# Density of states near the Fermi level and maximum shift of a host atom of point defects in crystals that contain arsenic

For 6 point defects in crystals that contain arsenic, the table gives the density of states near the Fermi level and maximum shift of a host atom as PBE calculations in GPAW yield them.

```
crystal	crystal structure	defect	DOS within 0.4 eV of the Fermi level (states/eV per atom)	max. shift of a host atom (Å)
AlGeAsSe	P4/mmm	As-on-Ge antisite, cell of 32 atoms	0.238	0.018
Ga3AlAs4	Pm-3m	Al-on-Ga antisite, cell of 32 atoms	0.498	0.058
TaSiAs	P4/nmm	H interstitial, cell of 25 atoms	0.259	0.117
Ga3Sb2As	P3m1	Cu interstitial, cell of 25 atoms	0.132	0.203
BeGeAsP	Pm	P vacancy (next to 3 Be and 1 Ge), cell of 31 atoms	0.117	0.514
CaZn2BiAs	P3m1	Bi interstitial, cell of 31 atoms	0.173	3.480
```

Of all entries, the Bi interstitial in CaZn2BiAs shows the largest maximum shift of a host atom (3.480 Å), while the As-on-Ge antisite in AlGeAsSe shows the smallest (0.018 Å). As a rule, the crystals with the higher density of states near the Fermi level show the smaller maximum shift of a host atom. One exception involves the Al-on-Ga antisite in Ga3AlAs4 and the As-on-Ge antisite in AlGeAsSe. Although the Al-on-Ga antisite in Ga3AlAs4 has the higher density of states near the Fermi level, with 0.498 states/eV per atom against 0.238 states/eV per atom, its maximum shift of a host atom of 0.058 Å is larger than that of the As-on-Ge antisite in AlGeAsSe, 0.018 Å.